**Calcium-doped crystals compared by change in volume per atom, substitution energy and distance to the site's neighbours**

For 12 calcium-doped crystals, the change in volume per atom, substitution energy and distance to the site's neighbours below were calculated with PET-OMAD-S in UPET.

| crystal | crystal structure | defect | change in volume (%) | substitution energy (eV) | mean distance to neighbours (Å) |
|---|---|---|---|---|---|
| MgIn7 | Fm-3m | Ca-doped, cell of 32 atoms | 0.67 | -1.1 | 3.3265 |
| ScTlS2 | P6_3/mmc | Ca-doped, cell of 32 atoms | -1.52 | -2.5 | 2.9471 |
| ScPtSb | half-Heusler | Ca-doped, cell of 48 atoms | 0.71 | 0.7 | 2.8552 |
| BaTaO3 | cubic perovskite | Ca-doped, cell of 40 atoms | -0.82 | 0.6 | 2.8320 |
| YB4 | P4/mbm | Ca-doped, cell of 40 atoms | 0.31 | 1.1 | 2.8116 |
| MgSnAsP | I2_12_12_1 | Ca-doped, cell of 40 atoms | 1.41 | -0.4 | 2.7783 |
| Ga3AgAs2Se2 | P-4m2 | Ca-doped, cell of 32 atoms | 2.09 | -2.7 | 2.7772 |
| InCuSe2 | I-42d | Ca-doped, cell of 32 atoms | 0.87 | -1.8 | 2.7582 |
| Cu10Hg2Sb4S13 | I-42m | Ca-doped, cell of 29 atoms | 1.72 | -3.0 | 2.7361 |
| NaIO4 | I4_1/a | Ca-doped, cell of 24 atoms | -2.75 | -3.8 | 2.4690 |
| ScInN2 | P4/mmm | Ca-doped, cell of 32 atoms | 1.39 | 2.4 | 2.4017 |
| Sc2AlN3 | Immm | Ca-doped, cell of 30 atoms | 2.02 | 3.3 | 2.3106 |

The substitution energy ranges from -3.8 eV for Ca-doped NaIO4 to 3.3 eV for Ca-doped Sc2AlN3. Here the change in volume per atom does not follow the substitution energy in any clear pattern. Split the table: 4 crystals contain scandium, with a mean substitution energy of 1.0 eV. The others average -1.4 eV. Defect energies here are for neutral defects, with atoms exchanged with the pure elements.